### Calculated formation energy and volume per atom of crystals of space group I4mm

For 10 crystals of space group I4mm, the table gives the formation energy and volume per atom as we calculate them with PBE, using SIESTA 5.4.2.

| crystal | formation energy (eV/atom) | volume per atom (Å³) |
|---|---|---|
| Ba4I3ClF4 | -3.34 | 28.3 |
| KLaIrO4 | -1.87 | 14.2 |
| Ba3Zr2Te3S4 | -1.65 | 32.5 |
| ZrTiVN3 | -1.64 | 10.4 |
| Pt3IrSi4 | -0.63 | 14.6 |
| KYZn6P5 | -0.36 | 19.3 |
| FeCo8Se3S5 | -0.32 | 14.7 |
| NaYZn6P5 | -0.31 | 18.7 |
| NiCu2AuSn2 | -0.02 | 16.9 |
| InCu2Au2Bi | -0.01 | 19.8 |

Ba4I3ClF4 gives the lowest formation energy we find in this table, -3.34 eV/atom, while InCu2Au2Bi gives the highest formation energy, -0.01 eV/atom. In this table, volume per atom and formation energy show no clear relation. Calculated with PBE, volumes tend to exceed measured ones slightly, and densities fall slightly short.